## Crystals that contain lanthanum: band gaps

For this report, the band gaps of 17 crystals that contain lanthanum were calculated with PBE using FLEUR, and the results are collected in the following table. It should be said that the mean atomic mass does not come from the calculations but simply from the formula of each crystal.

| crystal | structure | mean atomic mass (u) | band gap (eV) |
|---|---|---|---|
| LaYAl2O6 | P-3m1 | 37.8 | 3.42 |
| La2ScAlO6 | P4/mmm | 44.6 | 2.95 |
| LaYGa2O6 | R32 | 46.3 | 3.51 |
| LaTiNO2 | Pmma | 46.6 | 0.85 |
| LaF3 | Fm-3m | 49.0 | 4.95 |
| La2MgO4 | I4/mmm | 52.3 | 2.49 |
| LaYO3 | P3m1 | 55.2 | 4.02 |
| LaZnNO | P4/nmm | 58.6 | 1.51 |
| LaFe3Si2 | P6/mmm | 60.4 | 0.00 |
| NaLaHf2O6 | P4/mmm | 61.5 | 3.50 |
| La2LuYO6 | P3m1 | 63.8 | 4.05 |
| LaSi2 | P4_332 | 65.0 | 0.00 |
| LaRu2Si2 | I4/mmm | 79.4 | 0.00 |
| LaMg | CsCl type | 81.6 | 0.00 |
| La2InNi2 | P4/mbm | 102.0 | 0.00 |
| La2MgIn9 | P-3m1 | 111.3 | 0.00 |
| LaPd5 | P6/mmm | 111.8 | 0.00 |

The 4 crystals that contain yttrium have a mean band gap of 3.75 eV, compared with 1.25 eV for the rest. Crystals with a larger band gap tend to have a lower mean atomic mass, although this is a general tendency and not a strict rule. One exception can be seen when comparing La2LuYO6 with LaTiNO2. Although La2LuYO6 has the larger band gap (4.05 eV against 0.85 eV), its mean atomic mass of 63.8 u is higher than that of LaTiNO2, which is 46.6 u. Compared with measurements, band gaps obtained with PBE are generally too small.